Table of surface energy, mean nearest-neighbour distance and work function for films that contain strontium

For 14 films that contain strontium, the surface energy, mean nearest-neighbour distance and work function were calculated with PBEsol in GPAW 26.7.0 and are given in the table.

```
crystal           crystal structure    film  surface energy (J/m²)  mean nearest-neighbour distance (Å)  work function (eV)
SrScSi4(100)                  I-4m2   4.2 Å                    0.8                                 2.53                 3.7
SrGaCu2(11-20)                 R-3m   6.3 Å                    1.1                                 2.59                 3.5
SrGa2CdPd(110)               P4/nmm   4.4 Å                    0.9                                 2.67                 3.1
SrSi2(11-20)              CdI2 type   7.9 Å                    0.7                                 2.69                 3.5
SrCaCdPt2(010)                 Imm2   5.8 Å                    1.0                                 2.73                 3.5
SrGe2(11-20)              CdI2 type   8.2 Å                    0.7                                 2.76                 3.6
SrAl2Ga2(010)                  Imm2   6.7 Å                    0.9                                 2.76                 3.9
SrGa4(100)                   I4/mmm   6.6 Å                    0.8                                 2.77                 4.0
SrAl4(100)                   I4/mmm   8.8 Å                    0.9                                 2.79                 3.8
SrAlGa(11-20)                 P-6m2   8.7 Å                    1.1                                 2.82                 3.6
SrAs(10-10)                   P-62m  21.4 Å                    0.9                                 2.83                 2.7
BaSrAlGa3(11-20)               P3m1   6.6 Å                    0.9                                 2.83                 3.3
SrBi3(111)               Cu3Au type   5.8 Å                    0.5                                 3.33                 3.6
Ba3Sr(110)                    Fm-3m  13.7 Å                    0.4                                 4.12                 2.5
```

For these crystals, the mean nearest-neighbour distance shows no clear dependence on the work function. The work function ranges from 2.5 eV for Ba3Sr(110) to 4.0 eV for SrGa4(100).